Using MACE-MPA-0 in MACE, we calculated the shear modulus, minimum optical phonon frequency and Debye temperature of 10 crystals that contain nickel, which the table below summarizes.

```
crystal	structure	shear modulus (GPa)	min. optical phonon at Γ (cm⁻¹)	elastic Debye temperature (K)
Ti5Ni4Pt4Ge3	Pm	38	49	260
GdY3Ni4Sb4	P-43m	55	84	325
Hf2TaNiSi4	Pm	60	84	337
FeNi8Pt7	Fmmm	86	61	340
CoNi6Pt	Pmm2	85	113	413
TiAlNi2	Heusler	55	133	423
Al3NiIrRu	P3m1	91	144	445
TiAlNiRu	P4mm	84	150	475
CoNi4Si10	C2/m	57	97	487
CoNiB2	P4/mmm	133	139	712
```

- The Debye temperature is highest for CoNiB2 (712 K) and lowest for Ti5Ni4Pt4Ge3 (260 K).
- The Debye temperature mostly increases together with the minimum optical phonon frequency.
- The trend does not hold for TiAlNi2 and CoNi4Si10. Although the minimum optical phonon frequency of TiAlNi2 is higher (133 cm⁻¹ compared with 97 cm⁻¹), its Debye temperature is lower, at 423 K against 487 K.
- Crystals that contain cobalt, 3 in number, have a mean Debye temperature of 537 K, whereas the others have one of 372 K.